Log entry: formation energy, band gap and density of crystals that contain zinc

This entry collects 10 crystals that contain zinc. For each one I list the formation energy, band gap and density, calculated in VASP at the PBEsol level. A caveat: calculations of this kind don't show which of these crystals can be made, and a few exist only in theory.

```
crystal       structure  formation energy (eV/atom)  band gap (eV)  density (g/cm³)
Li2Zn5Pt5          Cmm2                      -0.355            0.0            11.09
MgZn2HgO4            Pm                      -1.453            0.0             6.64
ZnSiAs2          P4/mmm                       0.336            0.0             6.00
Zn3N2            I4/mmm                       0.217            0.0             6.46
Mg5ZnCdSe7         Imm2                      -1.016            0.3             4.98
Mg5ZnSe6         P4/mmm                      -1.114            0.5             4.59
Zn2CdTe3         Cmc2_1                      -0.386            1.0             5.79
MgZnCd2S4           I-4                      -0.862            1.8             4.05
MgZn3C4N8          R-3m                      -0.216            1.9             3.73
ZnS         zinc blende                      -0.815            2.1             4.21
```

Sorting by the band gap does not bring the formation energy into any recognisable order. The formation energy runs from -1.453 eV/atom for MgZn2HgO4 up to 0.336 eV/atom for ZnSiAs2. Taking only the 5 crystals that contain magnesium, I get a mean formation energy of -0.932 eV/atom. The others give -0.201 eV/atom.